# Band gap, volume per atom and formation energy of crystals that contain calcium

Calculations with r2SCAN, run in the unnamed code, provide the band gap, volume per atom and formation energy of the 11 crystals that contain calcium in the table below. The mean atomic mass in the table follows from the formula rather than from the calculations.

```
crystal     structure  mean atomic mass (u)  band gap (eV)  volume per atom (Å³)  formation energy (eV/atom)
SrCa5V4O14       Amm2                 29.82           0.00                  11.5                      -3.017
Sr2CaV2O7        Amm2                 35.77           0.00                  12.0                      -3.019
CaF2         P6_3/mmc                 26.02           6.94                  12.0                      -4.054
CaSO4            Cmcm                 22.69           6.92                  12.7                      -2.399
CaF2         fluorite                 26.02           8.03                  13.4                      -4.245
CaF2             Pnnm                 26.02           7.60                  15.8                      -4.162
Ca2Ti2S3O3       Fmm2                 32.01           0.91                  16.0                      -2.570
Ca2CuCl2O2     I4/mmm                 35.23           0.00                  16.1                      -2.327
Ca2Ti2S5O        Fmm2                 35.22           0.20                  18.6                      -1.985
CaTiS3         I4/mcm                 36.83           0.17                  20.2                      -1.761
Ca3InO          Pm-3m                 50.21           0.00                  23.0                      -1.573
```

The mean band gap is 7.52 eV among the 3 crystals that contain fluorine, compared with 1.02 eV among the others. In most cases, a crystal with a higher mean atomic mass shows a smaller band gap. The tendency does not hold for CaTiS3 and SrCa5V4O14. Although CaTiS3 has a higher mean atomic mass (36.83 u against 29.82 u), its band gap is larger than that of SrCa5V4O14 (0.17 eV against 0.00 eV).